Computed maximum atomic spin moment, gap between filled and empty levels and defect formation energy for point defects in crystals that contain gallium

Here are 6 point defects in crystals that contain gallium. Their maximum atomic spin moment, gap between filled and empty levels and defect formation energy were calculated with PBEsol in Quantum ESPRESSO 7.5.

```
crystal   crystal structure                                      defect  max. spin moment of an atom (μB)  gap between filled and empty levels (eV)  defect formation energy (eV)
Ga2AsP                P-4m2            P interstitial, cell of 33 atoms                             0.107                                      0.00                           3.1
Sc2GaN3                P3m1  Sc vacancy (site 2 of 4), cell of 35 atoms                             0.495                                      0.00                          10.6
VGaHg4O8               F222  Hg vacancy (site 1 of 2), cell of 27 atoms                             0.004                                      0.00                           3.0
AlGa3O6                  Cm  Ga vacancy (site 3 of 3), cell of 29 atoms                             0.577                                      0.03                           9.5
AlGaO3                   Cm  Ga vacancy (4-fold site), cell of 29 atoms                             0.621                                      0.04                           9.5
CrGaO3                  R3c         Ga-on-Cr antisite, cell of 40 atoms                             2.383                                      1.44                           0.1
```

Crystals with a larger maximum atomic spin moment mostly have a larger gap between filled and empty levels too.